## Electron affinity, minimum direct gap and ionisation energy of single layers, as calculated

Each row is one of 11 single layers, and the columns give the electron affinity, minimum direct gap and ionisation energy. The numbers are calculated, using LDA as implemented in VASP. These calculations use structures that were relaxed with a different method, rVV10.

```
crystal      electron affinity (eV)  minimum direct gap (eV)  ionisation energy (eV)
SnO                            3.18                     2.79                   5.644
PbO                            2.35                     2.49                   4.839
SiP                            4.21                     1.82                   5.963
SnS                            3.48                     1.49                   4.885
Ge2SeS                         3.65                     1.43                   5.073
MoSe2                          4.21                     1.39                   5.600
Bi4Se3S3                       4.66                     1.08                   5.624
SnSe                           3.76                     0.95                   4.698
PbAs2Te2Se2                    4.77                     0.92                   5.322
Sb2Se3                         4.86                     0.77                   5.539
GeSnSb4Se8                     5.23                     0.74                   5.582
```

- Roughly speaking, the crystals with the larger electron affinity are the ones with the smaller minimum direct gap, though there are exceptions.
- One pair that breaks the pattern is SiP and Ge2SeS. The electron affinity of SiP is 4.21 eV and that of Ge2SeS is 3.65 eV, yet the minimum direct gap of SiP, 1.82 eV, is larger than the 1.43 eV of Ge2SeS.
- A quick split helps here: the 7 crystals that contain selenium come to 1.04 eV in mean minimum direct gap, the others to 2.15 eV.